Values of formation energy, maximum zone-centre phonon frequency without LO shift, density and bulk modulus for 16 crystals that contain chlorine are given below. They were calculated with SevenNet at the SevenNet-l3i5 level.

| crystal | formation energy (eV/atom) | max. phonon at Γ, no LO shift (cm⁻¹) | density (g/cm³) | bulk modulus (GPa) |
|---|---|---|---|---|
| KPbCl3 (cubic perovskite) | −1.47 | 127 | 3.168 | 20.93 |
| K5Br4Cl (I4/mmm) | −1.88 | 148 | 2.481 | 13.69 |
| CdPtCl6 (R-3) | −0.65 | 323 | 4.602 | 29.44 |
| Na4ZnTe2Cl2 (I4/mmm) | −1.08 | 250 | 3.220 | 19.36 |
| In4PClO4 (C2/m) | −1.10 | 546 | 5.326 | 67.24 |
| HfTiCl6 (Fm-3m) | −1.65 | 371 | 3.020 | 43.15 |
| Rb2ZnPtCl6 (P-3m1) | −1.27 | 264 | 3.981 | 16.58 |
| KTlCl2 (P-3m1) | −1.52 | 146 | 3.835 | 16.25 |
| CsRbClF (P4mm) | −2.29 | 161 | 3.180 | 12.26 |
| Cd4CCl4 (I4/mmm) | −0.34 | 412 | 5.454 | 60.30 |
| Sr2SbCl (P4/mmm) | −1.60 | 185 | 3.973 | 26.03 |
| Sb4PClO4 (C2/m) | −0.91 | 493 | 5.750 | 42.48 |
| KCuCl2 (P4/mmm) | −0.91 | 262 | 2.982 | 27.19 |
| Cu2BrCl (P3m1) | −0.37 | 215 | 4.706 | 47.05 |
| CuAgCl2 (P4/mmm) | −0.28 | 204 | 5.068 | 51.75 |
| Ni2NCl (P4_2) | 0.15 | 841 | 4.899 | 104.85 |

Crystals with a higher formation energy mostly have a higher bulk modulus as well. The tendency does not hold for Na4ZnTe2Cl2 and HfTiCl6. Here Na4ZnTe2Cl2 has the higher formation energy, −1.08 eV/atom against −1.65 eV/atom, but a lower bulk modulus, 19.36 GPa against 43.15 GPa. Ni2NCl has the highest bulk modulus in the table, at 104.85 GPa. CsRbClF has the lowest, at 12.26 GPa.